This brief collects calculated values of effective hole mass, band gap, mean nearest-neighbour distance and density for 7 crystals that contain tungsten. All calculations were done with PBE+D3(BJ) in GPAW.

| crystal | structure | hole mass (mₑ) | band gap (eV) | mean nearest-neighbour distance (Å) | density (g/cm³) |
|---|---|---|---|---|---|
| WS3 | P-42_1m | 0.96 | 0.641 | 2.17 | 3.881 |
| W3MoTe4Se4 | Pm | 1.15 | 0.740 | 2.59 | 9.239 |
| WMoSe4 | P-3m1 | 0.94 | 0.750 | 2.53 | 8.351 |
| WMoSe3S | Cm | 0.86 | 0.759 | 2.47 | 7.950 |
| WMo3S8 | Cm | 0.67 | 0.783 | 2.40 | 5.854 |
| WMoS4 | Pmmn | 0.68 | 0.786 | 2.40 | 6.514 |
| W4Se5S3 | Pm | 0.74 | 0.811 | 2.46 | 8.994 |

The band gap ranges from 0.641 eV for WS3 to 0.811 eV for W4Se5S3. Crystals with a larger band gap tend to have a smaller effective hole mass. For W4Se5S3 and WMo3S8, the relation is reversed. The band gap of W4Se5S3 is larger (0.811 eV against 0.783 eV), but its effective hole mass is larger (0.74 mₑ against 0.67 mₑ).